Table of density and volume per atom for crystals that contain lead

These are my PBEsol results from the unnamed code for 7 crystals that contain lead, listing the density and volume per atom of each.

\begin{tabular}{lrr}
\hline
crystal & density (g/cm³) & volume per atom (Å³) \\
\hline
KLi3PbO4 (P-1) & 4.969 & 12.294 \\
Mg2SiPb (P6\_3/mmc) & 4.830 & 24.398 \\
CaPb3Se2S2 (P4/mmm) & 6.952 & 26.386 \\
Nb6PbS16 (Amm2) & 4.193 & 21.997 \\
Ag2PbO2 (I4\_1/amd) & 9.158 & 16.497 \\
Sc2SnPbO6 (P4/mmm) & 6.517 & 13.042 \\
Nb2SnPb3O9 (P4/mmm) & 8.893 & 13.322 \\
\hline
\end{tabular}

For these entries the density and the volume per atom look unrelated, at least without a clear trend one way or the other. For reference, I used density = mean atomic mass / volume per atom, with mass in u and volume in Å³, and a factor of 1.6605 to convert to g/cm³. Of all the entries, CaPb3Se2S2 comes out with the largest volume per atom (26.386 Å³), while the smallest volume per atom belongs to KLi3PbO4 (12.294 Å³). The mean volume per atom is 13.789 Å³ among the 4 crystals that contain oxygen, against 24.260 Å³ among those that don't.